Calculations with r2SCAN in the unnamed code supplied the volume per atom, elastic constant C13 and minimum optical phonon frequency for the 11 crystals of space group P3m1 listed here.

<table>
<tr><th>crystal</th><th>volume per atom (Å³)</th><th>C13 (GPa)</th><th>min. optical phonon at Γ (cm⁻¹)</th></tr>
<tr><td>AlGa5SbP5</td><td>21.6</td><td>33</td><td>38.80</td></tr>
<tr><td>HfTa3Al2C2</td><td>14.7</td><td>117</td><td>63.29</td></tr>
<tr><td>CdHgTeSe</td><td>32.2</td><td>30</td><td>21.43</td></tr>
<tr><td>ZrHfCN</td><td>12.3</td><td>91</td><td>159.00</td></tr>
<tr><td>Zr2TaC2N</td><td>12.1</td><td>159</td><td>97.41</td></tr>
<tr><td>HfAl2W3C2</td><td>13.9</td><td>152</td><td>61.11</td></tr>
<tr><td>Al3GaIn2As6</td><td>24.7</td><td>32</td><td>34.72</td></tr>
<tr><td>MgHfN2</td><td>12.4</td><td>75</td><td>142.48</td></tr>
<tr><td>Ge11Sn</td><td>23.8</td><td>23</td><td>37.45</td></tr>
<tr><td>Al3SbAs2</td><td>25.0</td><td>34</td><td>57.47</td></tr>
<tr><td>Hf3Al2WC2</td><td>15.5</td><td>92</td><td>58.47</td></tr>
</table>

Of all the entries, Zr2TaC2N shows the highest elastic constant C13 and Ge11Sn the lowest: 159 GPa against 23 GPa. The table points to an inverse tendency: the elastic constant C13 mostly declines as the volume per atom grows. One departure from the rule concerns HfTa3Al2C2 and ZrHfCN. Although HfTa3Al2C2 has the larger volume per atom (14.7 Å³, compared with 12.3 Å³), its elastic constant C13 of 117 GPa is higher than the 91 GPa of ZrHfCN. Al3SbAs2 and Ge11Sn form another exception: Al3SbAs2 has the larger volume per atom (25.0 Å³ against 23.8 Å³), yet its elastic constant C13 of 34 GPa is higher than the 23 GPa of Ge11Sn. Averaged over the 5 crystals that contain carbon, the elastic constant C13 is 122 GPa. For the remainder, the average is 38 GPa. Although their volumes per atom are almost equal (12.3 Å³ for ZrHfCN, 12.1 Å³ for Zr2TaC2N), the two differ markedly in elastic constant C13, at 91 GPa and 159 GPa.